The values in this table are calculated ionisation energy, electron affinity and minimum direct gap for 11 films with (11-20) faces, obtained with PBEsol as implemented in VASP.

```
crystal              crystal structure                    film  ionisation energy (eV)  electron affinity (eV)  minimum direct gap (eV)
GaAlAs2(11-20)                     R3m                  18.0 Å                    5.12                     4.3                     1.05
SiGe(11-20)                       P3m1         7.9 Å, H-capped                    4.56                     3.4                     1.13
SiGe2Sn3(11-20)                   P3m1         4.3 Å, H-capped                    4.97                     3.4                     1.83
InF3(11-20)                       R-3c                   8.1 Å                    9.58                     6.5                     3.06
SiGe3Sn2(11-20)                   P3m1         8.4 Å, H-capped                    4.52                     3.6                     1.15
SnPb4Te4Se(11-20)                  R3m                   4.5 Å                    4.71                     3.7                     1.05
GaBP2(11-20)                      P3m1                   3.5 Å                    5.59                     4.4                     1.27
Sc2Al3Ga5N10(11-20)                  –  8 Å, Sc at the surface                    4.47                     2.4                     2.10
GaIn2As2P(11-20)                  P3m1                   4.2 Å                    5.25                     3.7                     1.77
GaInN2(11-20)                      R3m                   5.0 Å                    5.18                     4.6                     0.66
MgZn2HgS4(11-20)                  P3m1                   5.9 Å                    6.10                     3.9                     2.21
```

The ionisation energy and the electron affinity tend to rise together: a higher ionisation energy usually goes with a larger electron affinity. MgZn2HgS4(11-20) departs from this pattern relative to GaInN2(11-20). Its ionisation energy is higher, 6.10 eV against 5.18 eV, while its electron affinity is smaller, 3.9 eV against 4.6 eV. The electron affinity is largest for InF3(11-20) (6.5 eV) and smallest for Sc2Al3Ga5N10(11-20) (2.4 eV).